Calculated defect formation energy and maximum shift of a host atom of point defects in crystals that contain scandium

The table lists the defect formation energy and maximum shift of a host atom of 18 point defects in crystals that contain scandium, calculated with SevenNet-0 in SevenNet 0.13.0.

\begin{tabular}{lrrrr}
\hline
crystal & crystal structure & defect & defect formation energy (eV) & max. shift of a host atom (Å) \\
\hline
ScZn3AlO6 & R3m & Al-on-Zn antisite (site 2 of 3), cell of 33 atoms & -2.7 & 0.26 \\
Cs2ScCoBr6 & P-3m1 & Cs interstitial, cell of 31 atoms & 0.0 & 1.36 \\
YSc2Ga2N5 & R-3m & Y-on-Sc antisite, cell of 30 atoms & 0.8 & 0.11 \\
ScBe5 & P6/mmm & Be vacancy (6-fold site), cell of 35 atoms & 0.9 & 0.14 \\
Sc5N4 & R-3m & Sc vacancy (site 3 of 3), cell of 35 atoms & 1.6 & 0.17 \\
Sc3BiTe3Se2S & – & Se vacancy (next to 2 Bi and 4 Sc), sheet, cell of 19 atoms & 2.1 & 0.43 \\
Sc4ZrHfO10 & Amm2 & Hf interstitial, cell of 33 atoms & 2.3 & 0.76 \\
YSc2InN4 & P2/m & In vacancy, cell of 31 atoms & 2.4 & 0.14 \\
Sc8Al2GaInN12 & P-1 & N vacancy (site 1 of 6), cell of 23 atoms & 2.6 & 0.26 \\
ScGaIn2N4 & P3m1 & Ga-on-Sc antisite, cell of 32 atoms & 2.6 & 0.09 \\
ScBC & P6\_3/mmc & C interstitial, cell of 25 atoms & 2.9 & 0.66 \\
SrScIr4 & F-43m & Ir-on-Sc antisite, cell of 24 atoms & 3.5 & 0.20 \\
Sc2CO & R-3m & O vacancy, cell of 27 atoms & 6.1 & 0.07 \\
Sc3C2F & P-3m1 & Sc vacancy (6-fold site), cell of 23 atoms & 6.5 & 0.12 \\
La2ScAlO6 & R-3 & O vacancy, cell of 29 atoms & 6.7 & 0.28 \\
ScZnAlO4 & R3m & O vacancy (next to 1 Al and 3 Sc), −3\% biaxial strain in the (0001) plane, cell of 27 atoms & 6.9 & 0.36 \\
ScAl2GaO6 & R3 & Sc vacancy, cell of 39 atoms & 12.3 & 0.21 \\
ScAlIn2O6 & P-6m2 & Sc vacancy, cell of 39 atoms & 12.8 & 0.25 \\
\hline
\end{tabular}

The defect formation energy is highest for the Sc vacancy in ScAlIn2O6 and lowest for the Al-on-Zn antisite in ScZn3AlO6, with values of 12.8 eV and -2.7 eV. In this set, the maximum shift of a host atom does not follow the defect formation energy in any clear way. Only neutral defects are considered. Their energies assume atoms are exchanged with the pure elements.